**Crystals of space group C2/m: formation energy, shear modulus and maximum zone-centre phonon frequency without LO shift**

Below you will find 8 crystals of space group C2/m, each with its formation energy, shear modulus and maximum zone-centre phonon frequency without LO shift. These numbers were calculated, not measured: the method is LDA, and the program is the unnamed code.

```
crystal     formation energy (eV/atom)  shear modulus (GPa)  max. phonon at Γ, no LO shift (cm⁻¹)
Co3Ni2Si10                       −0.60                85.35                                   419
Ti2NbN3                          −1.90               194.27                                   628
Ta2Nb4C3                         −0.57                94.84                                   659
Ti6C5N                           −1.17               214.64                                   746
Ga3InCu4O8                       −1.50                57.38                                   764
HfSnPb2O6                        −2.27                77.05                                   780
SiGe2SnO8                        −2.24               140.27                                   839
HfSiGe2O8                        −2.66               138.14                                   844
```

Of all the crystals in the table, Ta2Nb4C3 has the highest formation energy, −0.57 eV/atom, and HfSiGe2O8 has the lowest, −2.66 eV/atom. As a general tendency, the maximum zone-centre phonon frequency without LO shift is lower where the formation energy is higher. Here is one case that does not fit: the formation energy is −1.17 eV/atom for Ti6C5N and −1.90 eV/atom for Ti2NbN3, while the maximum zone-centre phonon frequency without LO shift is 746 cm⁻¹ for Ti6C5N and 628 cm⁻¹ for Ti2NbN3, so Ti6C5N has the higher maximum zone-centre phonon frequency without LO shift of the two. The 4 crystals that contain oxygen have a mean formation energy of −2.17 eV/atom. For the others, the mean is −1.06 eV/atom.